# Crystals of three elements, calculated formation energy, refractive index and minimum direct gap

This table holds calculated formation energy, refractive index and minimum direct gap for 12 crystals of three elements. The calculations used r2SCAN and were run in the unnamed plane-wave code.

```
crystal	structure	formation energy (eV/atom)	long-wavelength refractive index	minimum direct gap (eV)
CdTiO3	R3c	-2.52	2.382	3.076
PbTiO3	P4mm	-2.56	2.437	3.179
Sr2SiO4	I4/mmm	-3.07	1.881	5.178
HfSiC2	R3m	-0.15	3.245	1.582
YCuO2	P6_3/mmc	-2.60	2.153	3.018
CaPbO3	R-3	-1.97	2.109	2.221
GeSnO4	P6_3mc	-1.48	1.524	2.887
HfSn3O8	P-42m	-2.21	2.163	2.480
ZrSi7C8	Pm	-0.23	2.851	2.158
Cs2SnF6	Fm-3m	-3.00	1.427	6.783
LiCuS	P6_3/mmc	-0.81	2.664	1.309
NaPN2	I-42d	-0.80	1.945	5.448
```

Where the refractive index is higher, the minimum direct gap is mostly smaller. PbTiO3 and CaPbO3 go against this tendency. PbTiO3 has the higher refractive index of the two (2.437 against 2.109). Yet its minimum direct gap is larger: 3.179 eV against 2.221 eV. The mean refractive index is 1.705 for crystals that contain tin, of which there are 3. For the rest it is 2.407. HfSiC2 and Cs2SnF6 mark the two ends of the refractive index range. The value is 3.245 for HfSiC2 and 1.427 for Cs2SnF6.